### Status of the density of states near the Fermi level and surface energy calculations for films that contain nickel

So far I have finished 11 films that contain nickel. The table shows their density of states near the Fermi level and surface energy, all calculated with LDA in VASP.

```
crystal        crystal structure    film  DOS within 0.2 eV of the Fermi level (states/eV per atom)  surface energy (J/m²)
NiCu(10-10)                 R-3m   3.5 Å                                                      1.418                  2.529
NiPtGe2(010)              Pmc2_1  11.9 Å                                                      0.498                  2.048
FeNi3(111)            Cu3Au type   6.0 Å                                                      1.055                  2.582
Ni6Pt(100)                  C2/m   9.9 Å                                                      1.752                  2.941
NiPt(10-10)                 R-3m   6.2 Å                                                      1.866                  2.464
TiNi(001)                   Cmcm  13.8 Å                                                      0.842                  2.071
LaNiSi(110)               I4_1md   7.3 Å                                                      0.679                  1.380
Fe2CoNi(110)                Pmmm   3.9 Å                                                      1.055                  2.790
Ni2SiGe(010)              P2_1/m  10.1 Å                                                      0.367                  2.030
NiIr2Si6(100)               Immm   3.9 Å                                                      0.537                  1.668
NbNiSi(110)         half-Heusler   7.9 Å                                                      0.444                  2.149
```

The density of states near the Fermi level ranges from 0.367 states/eV per atom for Ni2SiGe(010) to 1.866 states/eV per atom for NiPt(10-10). On the whole, a higher density of states near the Fermi level is mostly found in the crystals whose surface energy is higher. The trend fails for Fe2CoNi(110) and NiPt(10-10). Fe2CoNi(110) leads in surface energy, 2.790 J/m² to 2.464 J/m², and yet its density of states near the Fermi level of 1.055 states/eV per atom is lower than the 1.866 states/eV per atom of NiPt(10-10). I see a further case with NbNiSi(110) and LaNiSi(110): NbNiSi(110) has the higher surface energy (2.149 J/m², compared with 1.380 J/m² for LaNiSi(110)), but its density of states near the Fermi level is lower, at 0.444 states/eV per atom against 0.679 states/eV per atom.